I used VASP with PBE to calculate the minimum direct gap and mean nearest-neighbour distance for 10 films that contain oxygen. The table gives the values I obtained.

| crystal | crystal structure | film | minimum direct gap (eV) | mean nearest-neighbour distance (Å) |
|---|---|---|---|---|
| YNbO4(001) | P2/c | 8.0 Å | 3.673 | 1.946 |
| Li2O(111) | antifluorite | 16.0 Å | 2.963 | 2.000 |
| MgZnO2(001) | I4_1/amd | 8.6 Å | 2.579 | 2.122 |
| LaLuO3(11-20) | – | 8 Å, La at the surface | 3.056 | 2.179 |
| Y2ScNbO7(010) | Cm | 4.8 Å | 3.201 | 1.950 |
| TiGeO4(010) | Cmmm | 13.0 Å | 1.362 | 1.881 |
| HfO2(010) | P2_1/c | 5.2 Å | 1.909 | 1.973 |
| ZrO2(001) | I4_1/amd | 5.4 Å | 3.678 | 2.084 |
| TiO2(001) | Pnma | 9.1 Å | 2.667 | 1.861 |
| ZnCdO2(010) | Pmc2_1 | 12.1 Å | 0.486 | 2.032 |

For these crystals, knowing the mean nearest-neighbour distance does not tell me much about the minimum direct gap. At the top of the range for minimum direct gap is ZrO2(001) with 3.678 eV, and at the bottom is ZnCdO2(010) with 0.486 eV.